**Computed maximum gap near the Fermi level and maximum atomic spin moment of point defects in crystals that contain nitrogen**

We calculated the maximum gap near the Fermi level and maximum atomic spin moment of 11 point defects in crystals that contain nitrogen with PBEsol. The calculations were run in VASP 6.6.1, and the results are collected in the table below.

```
crystal	crystal structure	defect	max. gap near the Fermi level (eV)	max. spin moment of an atom (μB)
Li2PNO2	Cmc2_1	Sn-doped, cell of 36 atoms	4.213	0.21
GaAl3N4	P-43m	25% C	1.670	0.29
CaLiN	Pnma	Ca-on-Li antisite, cell of 24 atoms	1.423	0.04
Si5CN8	I-4	Si vacancy (site 2 of 2), cell of 55 atoms	1.511	0.38
Si3N4	P31c	close pair of C dopants, cell of 28 atoms	2.996	0.41
Mg2SiSnN4	I-4	Cu-doped, cell of 32 atoms	1.277	0.45
MgSiN2	I-42d	Mg vacancy, cell of 31 atoms	2.529	0.31
ScAl2In3N6	Cm	N interstitial, cell of 37 atoms	0.319	0.37
Mg2SiGeN4	I-4	Mg vacancy (site 2 of 2), cell of 39 atoms	2.697	0.27
Al3BN4	P-42m	Li interstitial, +2.4% biaxial strain in the (001) plane, cell of 33 atoms	1.487	0.16
SiGe5N8	Pm	Ge vacancy (site 3 of 5), cell of 27 atoms	1.679	0.67
```

In this table the maximum gap near the Fermi level and the maximum atomic spin moment show no clear relation to each other. The maximum gap near the Fermi level hardly differs between GaAl3N4 with 25% C and the Ge vacancy in SiGe5N8, at 1.670 eV and 1.679 eV. Their maximum atomic spin moments, 0.29 μB and 0.67 μB, differ clearly.